## Densities of states near the Fermi level of crystals of three elements

We take 17 crystals of three elements and compare their densities of states near the Fermi level, calculated with AM05 using Quantum ESPRESSO 7.5. The crystal structures were relaxed beforehand with PBEsol, a different method from the one used here. The formula alone gives the mean atomic mass. It does not depend on the calculations.

```
crystal            mean atomic mass (u)  DOS within 0.2 eV of the Fermi level (states/eV per atom)
PtIrSi (Pm)                       138.5                                                      0.578
TlAuS2 (P6_3/mmc)                 116.4                                                      0.681
GaFe6Ge2 (P-62m)                   61.1                                                      0.849
Co3Ni3Pd (R3)                      65.6                                                      1.037
Cd3SnO (Pm-3m)                     94.4                                                      0.396
VCo2Si (Heusler)                   49.2                                                      1.119
Al4Ni3Rh (P4/mmm)                  48.4                                                      0.341
HfTiSi2 (Pmn2_1)                   70.6                                                      0.268
LaFe3O6 (P3m1)                     40.2                                                      0.411
CoHSe2 (Cmcm)                      54.5                                                      0.359
CrNiTe2 (P-3m1)                    91.5                                                      0.665
La2BiN (P4/nmm)                   125.2                                                      0.141
FeSbO3 (R3c)                       45.1                                                      0.409
FeHSe2 (Cmcm)                      53.7                                                      0.728
ZrGaCo2 (Heusler)                  69.7                                                      0.566
Fe3NiB2 (Fmm2)                     41.3                                                      0.859
AlCuSe2 (Pmn2_1)                   62.1                                                      0.022
```

The highest density of states near the Fermi level belongs to VCo2Si, at 1.119 states/eV per atom, and the lowest density of states near the Fermi level to AlCuSe2, at 0.022 states/eV per atom. Plot mean atomic mass against density of states near the Fermi level for this set and you get a scatter without an obvious trend. For the 4 crystals that contain cobalt, the mean density of states near the Fermi level comes to 0.770 states/eV per atom. The others average 0.488 states/eV per atom.